## Volume per atom, maximum atomic spin moment and formation energy computed for a set of crystals that contain sodium

Below are the calculated volume per atom, maximum atomic spin moment and formation energy of 9 crystals that contain sodium. The calculations used PBE+U as implemented in VASP. The mean atomic mass is not a result of the calculations, but follows directly from the chemical formula.

| crystal | mean atomic mass (u) | volume per atom (Å³) | max. spin moment of an atom (μB) | formation energy (eV/atom) |
|---|---|---|---|---|
| Na3Eu3GeAs4 (P6_3mc) | 82 | 27.9 | 6.75 | -0.738 |
| NaLi2FeO3 (P4_2/mnm) | 20 | 11.7 | 3.01 | -1.789 |
| Na2CrNiO4 (Imma) | 28 | 10.4 | 2.33 | -1.796 |
| NaAlNiF6 (P321) | 25 | 11.6 | 1.86 | -3.167 |
| NaTiFeO4 (Pnma) | 27 | 11.4 | 4.28 | -2.556 |
| NaTiNi2F10 (Fdd2) | 27 | 13.7 | 1.63 | -2.790 |
| RbNa2Ni2F7 (I4/mmm) | 32 | 13.7 | 1.82 | -2.658 |
| Na2ScNiF7 (Imma) | 26 | 13.6 | 1.84 | -3.311 |
| Na2FeS2O8 (C2/c) | 23 | 12.8 | 3.78 | -2.051 |

In formation energy, the table spans from Na2ScNiF7, at -3.311 eV/atom, up to Na3Eu3GeAs4, at -0.738 eV/atom. In most pairs of crystals, the one with the larger maximum atomic spin moment also has the higher formation energy. A departure from this pattern is seen for NaAlNiF6 and RbNa2Ni2F7. Their maximum atomic spin moments are 1.86 μB and 1.82 μB, so NaAlNiF6 has the larger maximum atomic spin moment, but the formation energies are -3.167 eV/atom and -2.658 eV/atom, so the formation energy of NaAlNiF6 is lower. The 4 crystals that contain fluorine have a mean formation energy of -2.982 eV/atom, compared with -1.786 eV/atom for the others. It should be kept in mind that these calculations say nothing about whether each crystal can actually be made. Some of them are known only on paper.